MACE calculations at the MACE-MPA-0 level gave the defect formation energy, outward shift of the neighbours and maximum shift of a host atom of the 19 point defects in crystals that contain phosphorus listed here.

| crystal | crystal structure | defect | defect formation energy (eV) | mean outward shift of neighbours (Å) | max. shift of a host atom (Å) |
|---|---|---|---|---|---|
| Al2Ga2AsP3 | Pmm2 | Al vacancy, cell of 31 atoms | 3.31 | -0.17 | 0.294 |
| AlGaAsP | Pmm2 | As vacancy, cell of 31 atoms | 2.96 | -0.37 | 0.470 |
| NiP3 | Im-3 | Ni vacancy, cell of 31 atoms | 2.64 | 0.00 | 0.054 |
| AlGaPN | P3m1 | Ga-on-P antisite (next to 3 Al and 1 Ga), +0.8% biaxial strain in the (0001) plane, cell of 32 atoms | 2.55 | 0.07 | 0.125 |
| Al2InAsP2 | Imm2 | As vacancy, cell of 29 atoms | 2.15 | -0.20 | 0.564 |
| Al2AsP | P3m1 | P-on-Al antisite (site 3 of 6), cell of 48 atoms | 1.95 | -0.05 | 0.114 |
| Al2PN | Cm | Al-on-P antisite, −2.25% biaxial strain in the (10-10) plane, cell of 32 atoms | 1.93 | -0.24 | 0.779 |
| In4As3P | R3m | As vacancy (site 3 of 3), cell of 31 atoms | 1.84 | -0.45 | 0.462 |
| AlGa3As2P2 | P3m1 | P-on-Ga antisite (next to 4 As), cell of 32 atoms | 1.64 | -0.05 | 0.100 |
| Ga2PN | P3m1 | N vacancy, cell of 35 atoms | 1.47 | -0.05 | 0.560 |
| Ga2AsP | R3m | Ga-on-P antisite (site 1 of 2), cell of 32 atoms | 1.47 | 0.04 | 0.117 |
| In4SbAs2P | Pm | Sb-on-In antisite (next to 1 As, 1 P and 2 Sb), cell of 32 atoms | 1.09 | 0.05 | 0.168 |
| AlGa2InP4 | Amm2 | In-on-Al antisite, cell of 32 atoms | 0.72 | 0.14 | 0.147 |
| Ga4Sb2AsP | Cm | Ga-on-Sb antisite (site 1 of 2), cell of 32 atoms | 0.63 | -0.17 | 0.210 |
| GaAlP2 | R3m | Ga-on-Al antisite (site 1 of 2), −2.4% biaxial strain in the (0001) plane, cell of 32 atoms | 0.40 | 0.00 | 0.011 |
| Al4As3P | Cm | P-on-As antisite (site 2 of 4), cell of 32 atoms | -0.24 | -0.07 | 0.076 |
| In4SbP3 | Amm2 | P-on-Sb antisite, cell of 32 atoms | -0.54 | -0.19 | 0.231 |
| Al2In3As3P2 | R3m | Al-on-In antisite (next to 4 As), cell of 30 atoms | -0.66 | -0.15 | 0.161 |
| Al8Sb3As2P3 | P3m1 | As-on-Sb antisite (site 1 of 3), cell of 48 atoms | -0.89 | -0.16 | 0.176 |

- The Al vacancy in Al2Ga2AsP3 has the highest defect formation energy in the table (3.31 eV), and the As-on-Sb antisite in Al8Sb3As2P3 has the lowest (-0.89 eV).
- Across these entries, maximum shift of a host atom and defect formation energy vary without a clear connection.
- The 4 crystals that contain antimony have a mean defect formation energy of 0.07 eV, the others one of 1.61 eV.

Defect energies are given for neutral defects, with atoms exchanged with the pure elements.